### A comparison of volume per atom, shortest interatomic distance and density across crystals with the fcc structure

The table below collects the volume per atom, shortest interatomic distance and density of 12 crystals with the fcc structure, all of which were calculated with PBEsol in the unnamed code.

\begin{tabular}{lrrr}
\hline
crystal & volume per atom (Å³) & shortest distance (Å) & density (g/cm³) \\
\hline
W & 16.0 & 2.828 & 19.1 \\
Pd & 14.6 & 2.740 & 12.1 \\
Ag & 16.7 & 2.867 & 10.8 \\
Ni & 10.4 & 2.449 & 9.4 \\
Cu & 11.3 & 2.519 & 9.3 \\
Yb & 32.5 & 3.584 & 8.8 \\
Sb & 26.2 & 3.334 & 7.7 \\
Zn & 14.1 & 2.714 & 7.7 \\
Sc & 23.6 & 3.219 & 3.2 \\
Al & 16.2 & 2.838 & 2.8 \\
Ca & 40.6 & 3.858 & 1.6 \\
Li & 20.2 & 3.058 & 0.6 \\
\hline
\end{tabular}

Of all the crystals listed, Ca shows the largest volume per atom (40.6 Å³), while the smallest volume per atom belongs to Ni (10.4 Å³). If the crystals are sorted by volume per atom, they appear in exactly the same order as when sorted by shortest interatomic distance, without a single exception.